Table of volume per atom and Fermi velocity for crystals that contain tungsten

Calculations with rSCAN in GPAW 26.7.0 gave the volume per atom and Fermi velocity of 12 crystals that contain tungsten. The table shows the results.

\begin{tabular}{lrrr}
\hline
crystal & structure & volume per atom (Å³) & mean Fermi velocity (×10⁵ m/s) \\
\hline
WN & rock salt & 10.1 & 8.326 \\
WN & wurtzite & 11.7 & 4.084 \\
WN & zinc blende & 12.4 & 5.023 \\
Cu2W & P6/mmm & 12.9 & 2.859 \\
Al2WMo & C2/m & 15.1 & 6.752 \\
RuWMo2 & Heusler & 15.3 & 3.872 \\
AlW & WC type & 15.4 & 6.641 \\
TiAlWMo & P4mm & 15.7 & 3.071 \\
TaW2Mo & Heusler & 16.2 & 8.032 \\
TiTaW2 & Heusler & 16.3 & 5.470 \\
TiTaAlW & P4mm & 16.4 & 2.965 \\
TaNbW2 & Heusler & 16.8 & 6.867 \\
\hline
\end{tabular}

In this table, the Fermi velocity of WN (rock salt) is the highest, at 8.326 ×10⁵ m/s. That of Cu2W is the lowest, at 2.859 ×10⁵ m/s. We find no clear link between the volume per atom and the Fermi velocity here. Crystals that contain titanium number 3. On average their Fermi velocity is 3.835 ×10⁵ m/s, against 5.828 ×10⁵ m/s for the others.